Here we compare 8 crystals that contain iron. For each one the table gives the mean nearest-neighbour distance and longitudinal speed of sound. The values come from PET-OMat-S calculations in UPET.

```
crystal	structure	mean nearest-neighbour distance (Å)	longitudinal speed of sound (km/s)
FeN	I4/mmm	2.016	7.258
Fe2Co3NiO8	R-3m	1.936	7.036
CaFe4HgO8	R3m	2.019	5.827
MnFeNi5Ru	Pmm2	2.500	5.680
Mn3Fe13	P4/mmm	2.442	5.633
FeRu6Sb	P4/mmm	2.640	5.456
Fe2Co2Ni3Pd	Pmm2	2.497	4.928
DyFeCo4	P-6m2	2.492	4.831
```

The mean nearest-neighbour distance of FeRu6Sb is 2.640 Å. This is the largest value here. The smallest value belongs to Fe2Co3NiO8, at 1.936 Å. Crystals with a higher longitudinal speed of sound mostly have a smaller mean nearest-neighbour distance. DyFeCo4 has a longitudinal speed of sound of 4.831 km/s and a mean nearest-neighbour distance of 2.492 Å. MnFeNi5Ru has a higher longitudinal speed of sound, 5.680 km/s. Its mean nearest-neighbour distance, 2.500 Å, is nonetheless larger. This pair goes against the trend.